# Calculated band gap, density of states near the Fermi level and formation energy of crystals that contain phosphorus

For 7 crystals that contain phosphorus, we calculated the band gap, density of states near the Fermi level and formation energy with revPBE as implemented in GPAW 26.7.0.

```json
[
  {"crystal": "NbP", "structure": "zinc blende", "band gap (eV)": 0.0, "DOS within 0.2 eV of the Fermi level (states/eV per atom)": 1.11, "formation energy (eV/atom)": -0.093},
  {"crystal": "NbP", "structure": "rock salt", "band gap (eV)": 0.0, "DOS within 0.2 eV of the Fermi level (states/eV per atom)": 0.77, "formation energy (eV/atom)": -0.620},
  {"crystal": "ScP2", "structure": "P6/mmm", "band gap (eV)": 0.0, "DOS within 0.2 eV of the Fermi level (states/eV per atom)": 0.48, "formation energy (eV/atom)": -0.477},
  {"crystal": "Sc2PI3", "structure": "P4/mmm", "band gap (eV)": 0.0, "DOS within 0.2 eV of the Fermi level (states/eV per atom)": 0.46, "formation energy (eV/atom)": -0.829},
  {"crystal": "Sc2PBr3", "structure": "P4/mmm", "band gap (eV)": 0.0, "DOS within 0.2 eV of the Fermi level (states/eV per atom)": 0.37, "formation energy (eV/atom)": -1.245},
  {"crystal": "Sc2PCl3", "structure": "P4/mmm", "band gap (eV)": 0.0, "DOS within 0.2 eV of the Fermi level (states/eV per atom)": 0.33, "formation energy (eV/atom)": -1.538},
  {"crystal": "NbP", "structure": "WC type", "band gap (eV)": 0.0, "DOS within 0.2 eV of the Fermi level (states/eV per atom)": 0.26, "formation energy (eV/atom)": -1.005}
]
```

The highest formation energy in the table belongs to NbP (zinc blende), at −0.093 eV/atom, and the lowest formation energy to Sc2PCl3, at −1.538 eV/atom. There is a tendency for the formation energy to be higher where the density of states near the Fermi level is higher.

The tendency does not hold for NbP (rock salt) and ScP2. Although NbP (rock salt) has a higher density of states near the Fermi level, 0.77 states/eV per atom compared with 0.48 states/eV per atom, its formation energy of −0.620 eV/atom is lower than the −0.477 eV/atom of ScP2. The 3 crystals that contain niobium have a mean formation energy of −0.573 eV/atom, compared with −1.022 eV/atom for the others. The formation energy increases steadily along the series Sc2PCl3 −1.538 eV/atom, Sc2PBr3 −1.245 eV/atom, Sc2PI3 −0.829 eV/atom, in which a single element moves down its group.